The following table holds calculated formation energy, density, density of states at the Fermi level and volume per atom for 7 crystals of space group P-3m1. VASP was used with LDA for all of them.

| crystal | formation energy (eV/atom) | density (g/cm³) | DOS at the Fermi level (states/eV per atom) | volume per atom (Å³) |
|---|---|---|---|---|
| Bi2SbTe3 | −0.05 | 8.3 | 0.55 | 30.74 |
| ZnPtGe2 | −0.21 | 9.8 | 0.42 | 17.20 |
| ZnPtSi2 | −0.24 | 8.1 | 0.42 | 16.13 |
| ZnPtSb2 | −0.28 | 10.0 | 0.40 | 20.85 |
| ZnPtSn2 | −0.35 | 10.2 | 0.36 | 20.20 |
| TiNbPb2Se6 | −0.60 | 7.3 | 0.23 | 23.28 |
| Sr2TiNbSe6 | −1.32 | 5.6 | 0.19 | 23.39 |

Bi2SbTe3 has the highest density of states at the Fermi level, with 0.55 states/eV per atom. Sr2TiNbSe6 has the lowest, with 0.19 states/eV per atom. Crystals with a higher formation energy mostly have a higher density of states at the Fermi level as well.

Expect LDA to give slightly small volumes. The densities then turn out slightly too high.